# Crystals that contain oxygen: band gap and maximum atomic spin moment

This table holds calculated band gap and maximum atomic spin moment for 8 crystals that contain oxygen. The method is PBEsol0, the program VASP. The crystal structures come from an earlier relaxation with PBEsol. The mean atomic mass follows directly from each formula.

| crystal | band gap (eV) | max. spin moment of an atom (μB) | mean atomic mass (u) |
|---|---|---|---|
| NiPbBi2O6 (R3) | 3.23 | 1.695 | 78.0 |
| MgNi2O3 (P-3m1) | 4.67 | 1.705 | 31.6 |
| NiSnBi2O6 (R3) | 4.46 | 1.717 | 69.1 |
| NiSiBi2O6 (R3) | 5.13 | 1.720 | 60.1 |
| BaSrNiWO6 (F-43m) | 4.67 | 1.727 | 56.3 |
| LaNdO3 (P3m1) | 5.72 | 2.821 | 66.2 |
| NdClO (Cmme) | 5.29 | 2.838 | 65.2 |
| Ba2NdNbO6 (C2/m) | 4.69 | 2.838 | 60.8 |

The band gap hardly differs between MgNi2O3 (4.67 eV) and Ba2NdNbO6 (4.69 eV), while the maximum atomic spin moment does (1.705 μB against 2.838 μB). Crystals with a larger band gap mostly have a larger maximum atomic spin moment as well. Compare LaNdO3 with Ba2NdNbO6: band gap 5.72 eV against 4.69 eV, maximum atomic spin moment 2.821 μB against 2.838 μB. The band gap of LaNdO3 is larger, and still its maximum atomic spin moment is smaller. Averaged over the 5 crystals that contain nickel, the maximum atomic spin moment is 1.713 μB, against 2.832 μB for the others.